Here are 12 crystals of four elements, each with its volume per atom, shear modulus, Debye temperature and longitudinal speed of sound as calculated using PBEsol in the unnamed code.

| crystal | structure | volume per atom (Å³) | shear modulus (GPa) | elastic Debye temperature (K) | longitudinal speed of sound (km/s) |
|---|---|---|---|---|---|
| CsRb3Pb4Br12 | Pm | 35.2 | 7 | 120.16 | 2.2 |
| K2GeSnSb2 | P3m1 | 33.6 | 15 | 193.05 | 3.3 |
| LaSc2S4Br | P4/mmm | 28.6 | 15 | 241.64 | 4.9 |
| SrMg2InSn | I4mm | 27.3 | 28 | 271.37 | 4.2 |
| Ga5SbAs2P2 | Imm2 | 22.7 | 43 | 342.36 | 5.1 |
| AlGa2In2P5 | Cm | 22.2 | 42 | 374.46 | 5.7 |
| Cu2HgSiS4 | I-42m | 18.8 | 30 | 299.95 | 4.8 |
| WMoSi2Ge2 | Cmmm | 14.1 | 173 | 580.91 | 6.8 |
| Ta2SeSN2 | P4mm | 13.1 | 63 | 346.15 | 5.3 |
| La2CoCuO6 | R-3 | 11.2 | 54 | 407.52 | 5.9 |
| ZrTi2NbN4 | P4/mmm | 10.3 | 176 | 773.91 | 8.8 |
| Ti2VCN2 | P3m1 | 9.1 | 208 | 956.10 | 10.1 |

- CsRb3Pb4Br12 has the largest volume per atom in the table, 35.2 Å³, and Ti2VCN2 the smallest volume per atom, 9.1 Å³.
- Where the shear modulus is higher, the volume per atom is usually smaller.
- The trend is not without exceptions. The shear modulus of Ga5SbAs2P2 is higher than that of Cu2HgSiS4, 43 GPa compared with 30 GPa, but the volume per atom of Ga5SbAs2P2 is larger: 22.7 Å³ against 18.8 Å³.
- If the table is split in two, the 3 crystals that contain nitrogen average 10.8 Å³ in volume per atom, while the remaining ones average 23.7 Å³.